Below are 6 crystals that contain oxygen with their maximum atomic spin moments, as calculated using Quantum ESPRESSO with PBEsol. Structures used here had been relaxed beforehand with PBE. The mean atomic mass is not a calculated result. It follows directly from the formula.

\begin{tabular}{lrr}
\hline
crystal & mean atomic mass (u) & max. spin moment of an atom (μB) \\
\hline
LiScMn2O4 (Pmmm) & 28 & 2.5 \\
BaCaMn2O6 (P-6m2) & 38 & 2.4 \\
Sr2TaVO6 (P4/mmm) & 50 & 1.3 \\
Ti2NbVO8 (C222) & 31 & 1.3 \\
Na4IrRuO6 (C2) & 40 & 1.2 \\
BaRu2PbO6 (I-42m) & 64 & 1.0 \\
\hline
\end{tabular}

Of all entries, LiScMn2O4 has the largest maximum atomic spin moment at 2.5 μB, while BaRu2PbO6 has the smallest at 1.0 μB. By and large, maximum atomic spin moment decreases as mean atomic mass increases across these crystals. One exception: BaCaMn2O6 has the higher mean atomic mass (38 u against 31 u for Ti2NbVO8), yet its maximum atomic spin moment (2.4 μB) is larger than that of Ti2NbVO8 (1.3 μB).